Results for crystals of space group P-6m2: formation energy and volume per atom

Here we summarize PBE calculations in VASP of the formation energy and volume per atom for 10 crystals of space group P-6m2.

| crystal | formation energy (eV/atom) | volume per atom (Å³) |
|---|---|---|
| TiMo2CN2 | -0.77 | 10.1 |
| Y4Ni16B3C | -0.43 | 12.3 |
| InAg9Sb2 | 0.10 | 20.2 |
| CsRbMg2Br6 | -1.73 | 34.2 |
| Dy2V12AlSn11 | -0.22 | 18.5 |
| TiNb3C2N2 | -0.96 | 10.7 |
| Ni2TeS | -0.15 | 16.1 |
| Ta3CrFe3Ni9 | -0.18 | 12.1 |
| VIn2CS | 0.20 | 19.5 |
| Sc2TaBiN4 | -0.98 | 12.4 |

The formation energy and the volume per atom do not show any clear connection across these crystals. In this table, CsRbMg2Br6 has the largest volume per atom, at 34.2 Å³, and TiMo2CN2 the smallest, at 10.1 Å³.

PBE usually gives volumes slightly larger than measured, and so densities slightly too low.